### Calculated bulk modulus, mean nearest-neighbour distance, maximum zone-centre phonon frequency without LO shift and density of crystals that contain nitrogen

This table holds the bulk modulus, mean nearest-neighbour distance, maximum zone-centre phonon frequency without LO shift and density that I calculated for 6 crystals that contain nitrogen. The calculations were done with MS2 in VASP.

```
crystal,structure,bulk modulus (GPa),mean nearest-neighbour distance (Å),"max. phonon at Γ, no LO shift (cm⁻¹)",density (g/cm³)
InN,wurtzite,142,2.1641,563,6.83
ScN,rock salt,220,2.2495,339,4.30
HfN,rock salt,295,2.2480,510,14.07
GaN,wurtzite,189,1.9352,682,6.22
InN,rock salt,167,2.3204,269,8.56
ScInN2,P4/mmm,195,2.2889,525,6.45
```

Of all the crystals, GaN has the highest maximum zone-centre phonon frequency without LO shift, at 682 cm⁻¹, and InN (rock salt) has the lowest, at 269 cm⁻¹. In most cases a higher maximum zone-centre phonon frequency without LO shift goes along with a smaller mean nearest-neighbour distance. An exception is ScInN2: its maximum zone-centre phonon frequency without LO shift (525 cm⁻¹) is higher than that of ScN (339 cm⁻¹), yet its mean nearest-neighbour distance (2.2889 Å) is larger than that of ScN (2.2495 Å).